# Band gaps of crystals that contain tellurium

Calculations with HSEsol in the unnamed code provide the band gaps of the 12 crystals that contain tellurium compiled below. Geometries were taken from a prior relaxation with r2SCAN+D3(BJ). Mean atomic masses were determined from the formulas and are not computed results.

| crystal | structure | mean atomic mass (u) | band gap (eV) |
|---|---|---|---|
| PtMoTe2Se2 | P3m1 | 117.4 | 0.00 |
| BiTeBr | P6_3mc | 138.8 | 1.63 |
| BiTeI | P6_3mc | 154.5 | 1.65 |
| BiTeF | P6_3mc | 118.5 | 1.55 |
| Mo4Te3Se5 | Pm | 96.8 | 1.17 |
| Ga2TeSe2 | R-3m | 85.0 | 0.00 |
| In2Te3 | R-3m | 122.5 | 0.00 |
| PdTeSe | P3m1 | 104.3 | 0.00 |
| W4Te3Se5 | Pm | 126.1 | 1.29 |
| Al2TeSe2 | R-3m | 67.9 | 0.00 |
| BiTeCl | P6_3mc | 124.0 | 1.74 |
| WMoTe2Se2 | P3m1 | 115.5 | 0.96 |

In most cases, the band gap is larger where the mean atomic mass is higher. Comparing In2Te3 with Mo4Te3Se5 gives a counterexample. The mean atomic mass of In2Te3 (122.5 u) exceeds that of Mo4Te3Se5 (96.8 u), while the band gap of In2Te3 (0.00 eV) is smaller than that of Mo4Te3Se5 (1.17 eV). In2Te3 and BiTeCl have nearly the same mean atomic mass (122.5 u and 124.0 u), but their band gap differs clearly: 0.00 eV against 1.74 eV. The 4 crystals that contain bismuth have a mean band gap of 1.64 eV, the others one of 0.43 eV. The band gap does not change monotonically along BiTeF 1.55 eV, BiTeCl 1.74 eV, BiTeBr 1.63 eV, BiTeI 1.65 eV, although only one element is replaced by the next one down its group.